## Niobium vacancies: calculated outward shift of the neighbours and maximum shift of a host atom

The following table summarises the outward shift of the neighbours and maximum shift of a host atom obtained so far for 19 niobium vacancies. Every value comes from a calculation with PET-MAD-S 1.6, run in UPET.

| crystal | crystal structure | defect | mean outward shift of neighbours (Å) | max. shift of a host atom (Å) |
|---|---|---|---|---|
| NbC | rock salt | Nb vacancy, cell of 31 atoms | −0.02 | 0.04 |
| NbP | I4_1md | Nb vacancy, cell of 35 atoms | −0.04 | 0.07 |
| Nb7MoN8 | Pmm2 | Nb vacancy (site 2 of 5), cell of 31 atoms | 0.07 | 0.08 |
| ZrHf2NbN4 | Cmmm | Nb vacancy, cell of 31 atoms | 0.04 | 0.08 |
| Nb2PC | P6_3/mmc | Nb vacancy, cell of 31 atoms | −0.02 | 0.08 |
| NbWB4 | P-6m2 | Nb vacancy, cell of 47 atoms | −0.01 | 0.09 |
| Nb | bcc | Nb vacancy, cell of 31 atoms | −0.09 | 0.09 |
| Nb3Sn | Pm-3n | Nb vacancy, cell of 31 atoms | 0.01 | 0.10 |
| Ti2NbN3 | I4/mmm | Nb vacancy, cell of 29 atoms | 0.00 | 0.12 |
| ZrNbN2 | P-6m2 | Nb vacancy, cell of 35 atoms | 0.13 | 0.14 |
| Zr2NbMoN4 | Pmm2 | Nb vacancy, cell of 31 atoms | 0.13 | 0.15 |
| NbSnS2 | P6_3/mmc | Nb vacancy, cell of 31 atoms | −0.01 | 0.17 |
| BaNbO3 | cubic perovskite | Nb vacancy, cell of 39 atoms | 0.16 | 0.18 |
| Nb2CN | Pmm2 | Nb vacancy (next to 4 C and 2 N), cell of 31 atoms | 0.11 | 0.18 |
| Nb3Ge | Pm-3n | Nb vacancy, cell of 31 atoms | −0.01 | 0.18 |
| NbSeS | – | Nb vacancy, sheet, cell of 35 atoms | 0.13 | 0.19 |
| TaNb5C6 | P-6 | Nb vacancy (site 1 of 4), cell of 35 atoms | 0.30 | 0.30 |
| Nb4WCN4 | P3m1 | Nb vacancy (site 2 of 4), cell of 39 atoms | 0.08 | 0.37 |
| Ta2Nb2Al10CuAg | I4/mmm | Nb vacancy, cell of 31 atoms | 0.07 | 0.58 |

Among these crystals, the Nb vacancy in Ta2Nb2Al10CuAg has the largest maximum shift of a host atom, at 0.58 Å, while the Nb vacancy in NbC has the smallest, at 0.04 Å. The table suggests that a larger outward shift of the neighbours goes, more often than not, with a larger maximum shift of a host atom. Against this trend, the Nb vacancy in Nb7MoN8 combines a larger outward shift of the neighbours than the Nb vacancy in NbSnS2 (0.07 Å versus −0.01 Å) with a maximum shift of a host atom that is smaller (0.08 Å versus 0.17 Å).